### A survey of band gap, mean nearest-neighbour distance and density in crystals of four elements

Calculations with HSE06 in the unnamed plane-wave code supplied the band gap, mean nearest-neighbour distance and density for the 16 crystals of four elements listed here. The column for mean atomic mass stands apart from the others, since it is obtained from the formula alone.

```json
[
  {"crystal": "CoCuAuSn", "structure": "Pmmm", "band gap (eV)": 0.00, "mean atomic mass (u)": 110, "mean nearest-neighbour distance (Å)": 2.664, "density (g/cm³)": 12.29},
  {"crystal": "Hf2SiSnO8", "structure": "Immm", "band gap (eV)": 3.84, "mean atomic mass (u)": 53, "mean nearest-neighbour distance (Å)": 1.903, "density (g/cm³)": 7.82},
  {"crystal": "AlGa3Bi3N", "structure": "Pmm2", "band gap (eV)": 0.00, "mean atomic mass (u)": 110, "mean nearest-neighbour distance (Å)": 2.482, "density (g/cm³)": 7.24},
  {"crystal": "Zr4Ti4CuAg3", "structure": "I4mm", "band gap (eV)": 0.00, "mean atomic mass (u)": 79, "mean nearest-neighbour distance (Å)": 2.826, "density (g/cm³)": 6.96},
  {"crystal": "Sr2AgSbO6", "structure": "I4/m", "band gap (eV)": 2.23, "mean atomic mass (u)": 50, "mean nearest-neighbour distance (Å)": 2.105, "density (g/cm³)": 6.22},
  {"crystal": "CaLa2MnO6", "structure": "R-3", "band gap (eV)": 4.27, "mean atomic mass (u)": 47, "mean nearest-neighbour distance (Å)": 2.032, "density (g/cm³)": 6.00},
  {"crystal": "Ag2SnTe2Se", "structure": "Cmc2_1", "band gap (eV)": 0.60, "mean atomic mass (u)": 111, "mean nearest-neighbour distance (Å)": 2.687, "density (g/cm³)": 5.81},
  {"crystal": "InCu2BSe4", "structure": "I-4", "band gap (eV)": 1.77, "mean atomic mass (u)": 71, "mean nearest-neighbour distance (Å)": 2.239, "density (g/cm³)": 5.67},
  {"crystal": "LiAl3Ag2Te6", "structure": "P31m", "band gap (eV)": 0.77, "mean atomic mass (u)": 89, "mean nearest-neighbour distance (Å)": 2.763, "density (g/cm³)": 5.53},
  {"crystal": "Cu2HgGeS4", "structure": "I-42m", "band gap (eV)": 1.18, "mean atomic mass (u)": 66, "mean nearest-neighbour distance (Å)": 2.303, "density (g/cm³)": 5.44},
  {"crystal": "Ga4GeSb2Te", "structure": "I-42m", "band gap (eV)": 0.78, "mean atomic mass (u)": 90, "mean nearest-neighbour distance (Å)": 2.545, "density (g/cm³)": 5.38},
  {"crystal": "K2Ge2Pb2O7", "structure": "P-3", "band gap (eV)": 4.22, "mean atomic mass (u)": 58, "mean nearest-neighbour distance (Å)": 1.982, "density (g/cm³)": 5.31},
  {"crystal": "Ba2GaIn3O8", "structure": "P3", "band gap (eV)": 3.18, "mean atomic mass (u)": 58, "mean nearest-neighbour distance (Å)": 2.075, "density (g/cm³)": 5.23},
  {"crystal": "YSc2Cu3O6", "structure": "C2/m", "band gap (eV)": 3.67, "mean atomic mass (u)": 39, "mean nearest-neighbour distance (Å)": 1.914, "density (g/cm³)": 4.74},
  {"crystal": "Al5Ga3As4N4", "structure": "Cm", "band gap (eV)": 0.00, "mean atomic mass (u)": 44, "mean nearest-neighbour distance (Å)": 1.963, "density (g/cm³)": 4.36},
  {"crystal": "Zn3Be2SeS4", "structure": "I-4m2", "band gap (eV)": 3.87, "mean atomic mass (u)": 42, "mean nearest-neighbour distance (Å)": 2.253, "density (g/cm³)": 3.85}
]
```

A larger mean nearest-neighbour distance usually goes along with a higher mean atomic mass, although the pattern is not strict. The tendency does not hold everywhere. For Zn3Be2SeS4, the mean nearest-neighbour distance is 2.253 Å, above the 1.982 Å of K2Ge2Pb2O7, but the mean atomic mass of Zn3Be2SeS4, 42 u, is lower than that of K2Ge2Pb2O7, 58 u. Of all the entries, Zr4Ti4CuAg3 shows the largest mean nearest-neighbour distance and Hf2SiSnO8 the smallest: 2.826 Å against 1.903 Å. Similar mean nearest-neighbour distances of 2.239 Å and 2.253 Å conceal a clear difference in mean atomic mass between InCu2BSe4 and Zn3Be2SeS4: 71 u compared with 42 u.